**Results: defect formation energy and gap between filled and empty levels for point defects in crystals that contain silicon**

For 11 point defects in crystals that contain silicon I calculated the defect formation energy and gap between filled and empty levels with PBE, using VASP 6.6.1. The results are in the table.

```
crystal   crystal structure                                                                                                defect  defect formation energy (eV)  gap between filled and empty levels (eV)
SiSnC2                 P3m1                                                      C-on-Si antisite (site 1 of 3), cell of 36 atoms                           4.8                                       1.0
GeSiC2                P-4m2                                                                    Si-on-C antisite, cell of 32 atoms                           2.9                                       0.9
Si5Ge2                 R-3m                                                     Ge-on-Si antisite (site 2 of 5), cell of 42 atoms                          -0.1                                       0.6
SiGe                   Amm2  Si-on-Ge antisite (next to 1 Ge and 3 Si), −1.2% biaxial strain in the (100) plane, cell of 32 atoms                          -0.1                                       0.4
SiGe3                  C2/m                                                            Ge vacancy (site 6 of 6), cell of 31 atoms                           2.5                                       0.0
CrSi2                P6_222                                                                          Cr vacancy, cell of 26 atoms                           1.7                                       0.0
ZrPtSi                 Pnma                                                                      N interstitial, cell of 25 atoms                           0.5                                       0.0
Si2Ge3Sn               P3m1                                                            Sn vacancy (site 1 of 2), cell of 35 atoms                           1.4                                       0.0
Si4Ge                  C2/m                                                            Si vacancy (site 2 of 4), cell of 29 atoms                           3.2                                       0.0
SiGe5                    Cm          Si-on-Ge antisite (site 3 of 5), +1.5% biaxial strain in the (11-20) plane, cell of 24 atoms                          -0.1                                       0.0
TiPtSi                 Pnma                                                                          Ti vacancy, cell of 23 atoms                           3.0                                       0.0
```

I see no clear relation between gap between filled and empty levels and defect formation energy in this table.

Neutral defects only. The pure elements are the reservoir for the atoms exchanged.